Crystals of two elements: volume per atom and Fermi velocity

Below are the volume per atom and Fermi velocity of 7 crystals of two elements. Each value comes from a PW91 calculation carried out in VASP.

```
crystal               volume per atom (Å³)  mean Fermi velocity (×10⁵ m/s)
WP (zinc blende)                    20.023                            3.24
TaGe (zinc blende)                  25.066                            3.73
Ta2C (CdI2 type)                    14.038                            4.39
CuMo (R-3m)                         14.248                            5.73
Al2Rh (P4/mmm)                      17.021                            7.20
Li2Ag (R3m)                         17.572                            8.77
Si2Sn (antifluorite)                23.730                           10.47
```

For these crystals, there is no evident connection between the Fermi velocity and the volume per atom. The largest volume per atom belongs to TaGe (25.066 Å³) and the smallest to Ta2C (14.038 Å³).